Listed here are 7 point defects in crystals that contain nitrogen with their maximum atomic spin moment and maximum gap near the Fermi level, calculated at the PBEsol level using CP2K. Before these calculations, I relaxed the crystal structures with PBE.

| crystal | crystal structure | defect | max. spin moment of an atom (μB) | max. gap near the Fermi level (eV) |
|---|---|---|---|---|
| Al5GaN6 | Cm | N vacancy (site 6 of 6), cell of 35 atoms | 0.264 | 2.377 |
| Si3N4 | P6_3/m | S-doped, cell of 28 atoms | 0.372 | 1.685 |
| YAl3N4 | P3m1 | C-doped, cell of 32 atoms | 0.568 | 1.566 |
| SiGeN2O | P2_1 | Sb-doped, cell of 30 atoms | 0.436 | 1.350 |
| AlGaIn2N4 | Pm | Ga vacancy, cell of 31 atoms | 0.718 | 0.412 |
| Ge3N4 | I-43d | Ge vacancy, cell of 27 atoms | 0.775 | 0.639 |
| TaNbAl2N4O2 | P1 | 12.5% C | 0.730 | 1.288 |

- Crystals with a larger maximum gap near the Fermi level mostly have a smaller maximum atomic spin moment.
- C-doped YAl3N4 does not fit this tendency: its maximum gap near the Fermi level is larger than that of Sb-doped SiGeN2O (1.566 eV against 1.350 eV), yet its maximum atomic spin moment is larger (0.568 μB against 0.436 μB).
- The maximum atomic spin moment ranges from 0.264 μB for the N vacancy in Al5GaN6 to 0.775 μB for the Ge vacancy in Ge3N4.